## Results for crystals of the NiAs type that contain nitrogen: shear modulus, lattice parameter a and Poisson's ratio

For 6 crystals of the NiAs type that contain nitrogen, the shear modulus, lattice parameter a and Poisson's ratio were computed at the MACE-MPA-0 level in MACE and are listed here.

| crystal | shear modulus (GPa) | a (Å) | Poisson's ratio |
|---|---|---|---|
| InN | 46 | 3.264 | 0.375 |
| PaN | 49 | 3.449 | 0.379 |
| ZrN | 137 | 3.177 | 0.248 |
| TaN | 168 | 2.951 | 0.287 |
| TiN | 181 | 2.919 | 0.221 |
| AlN | 232 | 2.847 | 0.170 |

The shear modulus was highest for AlN (232 GPa) and lowest for InN (46 GPa). As a tendency, a higher shear modulus went with a smaller lattice parameter a in this table. The trend did not hold for PaN and InN: PaN had the higher shear modulus (49 GPa, against 46 GPa for InN), but its lattice parameter a, 3.449 Å, was larger than that of InN, 3.264 Å.